**Formation energy, band gap and density across crystals that contain gallium**

Computed with PBEsol (Quantum ESPRESSO 7.5): formation energy, band gap and density for 11 crystals that contain gallium. Mean atomic masses are from the formulas, not from the runs.

```
crystal,structure,formation energy (eV/atom),band gap (eV),mean atomic mass (u),density (g/cm³)
Sc2AlGa3P6,P31m,-0.5332,1.413,42.7,3.2
Al3GaSbAs2P,Pm,-0.3294,0.648,56.7,4.0
GaIn3P4,Amm2,-0.2361,0.541,67.3,4.7
AlGa2Sb2As,P3m1,-0.1872,0.174,80.8,5.0
YAl2GaO6,R3,-2.8677,4.283,30.9,5.1
Ga3SbAsP,P3m1,-0.2252,0.000,72.8,5.1
AlGa5PN5,P3m1,-0.5735,0.000,39.7,5.3
Ga3SbAs2,I-4m2,-0.2216,0.000,80.1,5.4
GaCuSe2,P6_3/mmc,-0.1880,0.000,72.8,5.4
Ga3InAsN3,P3m1,-0.1636,0.000,55.1,6.2
GaCuW2O8,C2/c,-1.8882,0.783,52.4,8.2
```

The formation energy ranges from −2.8677 eV/atom for YAl2GaO6 to −0.1636 eV/atom for Ga3InAsN3. A higher mean atomic mass usually goes with a higher formation energy. Ga3SbAsP breaks the pattern relative to Ga3InAsN3, with a higher mean atomic mass (72.8 u vs 55.1 u) but a lower formation energy (−0.2252 eV/atom vs −0.1636 eV/atom). For the 5 entries that contain arsenic, the formation energy averages −0.2254 eV/atom. The remaining ones average −1.0478 eV/atom.